# Table: mean nearest-neighbour distance and in-plane Young's modulus, sheets that contain scandium

Calculated mean nearest-neighbour distance and in-plane Young's modulus for 8 sheets that contain scandium (PET-OMAD-S, UPET 0.3.1).

```
crystal      mean nearest-neighbour distance (Å)  in-plane Young's modulus (N/m)
ScSbTe2Se                                 2.8730                            52.8
Sc2GeTe4                                  2.8246                            75.0
Sc2Te2Se                                  2.8073                            69.5
ScSnSbSe4                                 2.7821                            70.6
Sc2TeSe2                                  2.7152                            76.2
Sc2GeTe2Se2                               2.7092                            94.2
Sc2Ge2S5                                  2.5729                           130.2
Sc2GeS4                                   2.4841                           117.8
```

- There is a general tendency here for a higher in-plane Young's modulus to go with a smaller mean nearest-neighbour distance.
- Compare Sc2GeTe4 with Sc2Te2Se: Sc2GeTe4 has the higher in-plane Young's modulus (75.0 N/m against 69.5 N/m) but the larger mean nearest-neighbour distance (2.8246 Å against 2.8073 Å).
- ScSbTe2Se has the largest mean nearest-neighbour distance, at 2.8730 Å. Sc2GeS4 has the smallest, at 2.4841 Å.